The following table covers 10 point defects in crystals that contain nitrogen. The maximum atomic spin moment and gap between filled and empty levels given there were calculated in VASP with r2SCAN. All structures had first been relaxed with PBEsol, and the calculations were made on those.

| crystal | crystal structure | defect | max. spin moment of an atom (μB) | gap between filled and empty levels (eV) |
|---|---|---|---|---|
| Mg4Si2GeSnN8 | P1 | Mg-on-Si antisite (site 2 of 2), cell of 32 atoms | 0.31 | 0.000 |
| Sr2BBrN2 | R-3m | N vacancy, cell of 23 atoms | 0.09 | 0.000 |
| Ga3InN4 | P3m1 | In vacancy, cell of 31 atoms | 0.51 | 0.000 |
| Al3InN4 | P3m1 | Al vacancy (site 2 of 3), cell of 31 atoms | 0.54 | 0.000 |
| La3Al3N2O6 | Cm | Al vacancy (3-fold site), cell of 27 atoms | 0.30 | 0.346 |
| Mg2SiGeN4 | Pc | Bi-doped, cell of 32 atoms | 0.22 | 0.532 |
| Ge3N4 | P31c | Ge vacancy (site 2 of 2), cell of 27 atoms | 0.69 | 0.671 |
| Li3BN2 | I4_1/amd | B vacancy, cell of 23 atoms | 0.35 | 0.831 |
| Si3N4 | P31c | close pair of C dopants, cell of 28 atoms | 0.44 | 1.415 |
| AlN | zinc blende | N interstitial, cell of 55 atoms | 0.48 | 1.546 |

The gap between filled and empty levels does not follow the maximum atomic spin moment in any clear way here.